This page collects calculated values of density, shear modulus and lattice parameter b for 8 crystals of space group Pm that contain silicon. All calculations were carried out in UPET 0.3.1 with PET-OMat-S.

| crystal | density (g/cm³) | shear modulus (GPa) | b (Å) |
|---|---|---|---|
| VPt7Si5Ge3 | 11.698 | 55 | 3.60 |
| Ta2PtWSi4 | 11.695 | 46 | 4.15 |
| PdPt3Si3Ge | 11.257 | 57 | 3.65 |
| Zr3Hf4IrSi8 | 8.607 | 73 | 3.81 |
| Co3Mo3Si2Sn2 | 8.122 | 56 | 3.50 |
| ZrHfTiPdSi4 | 6.861 | 47 | 3.73 |
| Si5Ge4Pb3C4 | 6.305 | 29 | 3.22 |
| Ti3CoSi4 | 4.646 | 71 | 3.67 |

Among the crystals listed, Ta2PtWSi4 has the largest lattice parameter b, at 4.15 Å, while Si5Ge4Pb3C4 has the smallest, at 3.22 Å. The shear moduli and lattice parameters b listed here do not follow each other in any evident way. The 3 crystals that contain germanium have a mean lattice parameter b of 3.49 Å, compared with 3.77 Å for the others.